Density and volume per atom for a set of crystals that contain holmium

Calculations with PBE in VASP 6.6.1 were performed for 16 crystals that contain holmium, and the resulting density and volume per atom are collected in the table below. The values of the mean atomic mass follow directly from the chemical formula and are not calculated results.

```
crystal   structure  mean atomic mass (u)  density (g/cm³)  volume per atom (Å³)
HoNb2As3       P4mm                    96             6.60                 24.14
HoMoN2         P3m1                    72             8.57                 14.00
HoGeF4         Cmmm                    52             4.36                 19.89
Ho2Sb2N       P-62m                   117             6.16                 31.66
HoSiI4        F-43m                   117             5.54                 34.98
HoO         WC type                    90            10.56                 14.22
HoAuF4          R3m                    73             7.81                 15.52
Ho2O         I4/mmm                   115             7.80                 24.53
Ho3N      ReO3 type                   127             7.71                 27.41
Ho2O           Fddd                   115             9.72                 19.70
Ho2O       P6_3/mmc                   115             8.68                 22.05
HoGe4Bi       F-43m                   111             8.44                 21.80
Ho2Sb2N      I4/mmm                   117             7.89                 24.73
Ho4S         P6/mmm                   138             6.88                 33.41
Ho3N           C2/m                   127             9.48                 22.29
HoNbSe3      P4/mmm                    99             4.85                 33.87
```

The volume per atom ranges from 14.00 Å³ for HoMoN2 to 34.98 Å³ for HoSiI4. A larger volume per atom tends to go with a higher mean atomic mass in this table. HoNbSe3 and Ho3N (C2/m) run against this tendency. Although HoNbSe3 has the larger volume per atom (33.87 Å³, compared with 22.29 Å³ for Ho3N (C2/m)), its mean atomic mass of 99 u is lower than the 127 u of Ho3N (C2/m). The tendency is also not followed by HoNb2As3 and Ho2O (Fddd). For HoNb2As3, the volume per atom (24.14 Å³) is larger than for Ho2O (Fddd) (19.70 Å³), but the mean atomic mass (96 u) is lower than for Ho2O (Fddd) (115 u). Although the volume per atom of HoGeF4 (19.89 Å³) is close to that of Ho2O (Fddd) (19.70 Å³), their mean atomic mass differs clearly: 52 u against 115 u. The densities obtained with PBE are usually slightly too low, since this method usually gives volumes slightly larger than measured.